Calculations with PBE+rVV10L in VASP have given us the mean nearest-neighbour distance, density and density of states near the Fermi level of 6 crystals that contain gallium, which are set out in the table below. The mean atomic mass depends only on the formula, so it is not an outcome of the calculations.

\begin{tabular}{lrrrrr}
\hline
crystal & structure & mean atomic mass (u) & mean nearest-neighbour distance (Å) & density (g/cm³) & DOS within 0.2 eV of the Fermi level (states/eV per atom) \\
\hline
GaGe2SbTe5 & P3m1 & 108 & 2.9279 & 6.34 & 0.3 \\
GaInSb2 & C222 & 107 & 2.9146 & 6.90 & 0.4 \\
Al2Ga & I4/mmm & 41 & 2.8497 & 4.06 & 0.4 \\
YGa2 & P6/mmm & 76 & 2.6753 & 6.07 & 0.4 \\
Cr3GaB4 & Pmmm & 34 & 1.9587 & 6.40 & 0.6 \\
Nb3Ga & Pm-3n & 87 & 2.6564 & 8.42 & 1.5 \\
\hline
\end{tabular}

On the whole, crystals with a higher density of states near the Fermi level tend to have a smaller mean nearest-neighbour distance, although the trend is not without exceptions. The comparison between Nb3Ga and Cr3GaB4 runs the other way. Although the density of states near the Fermi level of Nb3Ga is higher, at 1.5 states/eV per atom against 0.6 states/eV per atom, its mean nearest-neighbour distance is larger, at 2.6564 Å against 1.9587 Å.